Films that contain strontium compared by mean nearest-neighbour distance, band gap and work function

Tabulated are calculated mean nearest-neighbour distance, band gap and work function (PBE, Quantum ESPRESSO 7.5) for 11 films that contain strontium.

```
crystal          crystal structure    film  mean nearest-neighbour distance (Å)  band gap (eV)  work function (eV)
SrSi2(110)                I4_1/amd   7.9 Å                               2.6113            0.0               3.337
Sr2CuO3(100)                  Immm   3.6 Å                               2.0833            0.0               1.636
SrAl2Si2(10-11)              P-3m1   9.8 Å                               2.6073            0.0               4.165
Sr2CuBr2O2(100)             I4/mmm   6.0 Å                               2.5068            0.0               4.414
SrCo2SeC(100)                 I4mm   5.4 Å                               2.1363            0.0               3.449
SrCuO2(001)                   Cmcm   6.0 Å                               2.0392            0.0               3.383
SrPd2As2(100)               I4/mmm   6.7 Å                               2.6494            0.0               3.886
K2Ba3Sr3(11-20)                R3m   3.5 Å                               4.2641            0.0               2.331
Sr2Pb3(100)                 P4/mbm  16.9 Å                               3.2799            0.0               3.082
Sr2TiNbO6(100)                I4/m   5.6 Å                               1.9965            0.0               2.860
SrHg(110)                CsCl type  11.4 Å                               3.3907            0.0               2.853
```

Here the mean nearest-neighbour distance does not follow the work function in any evident way.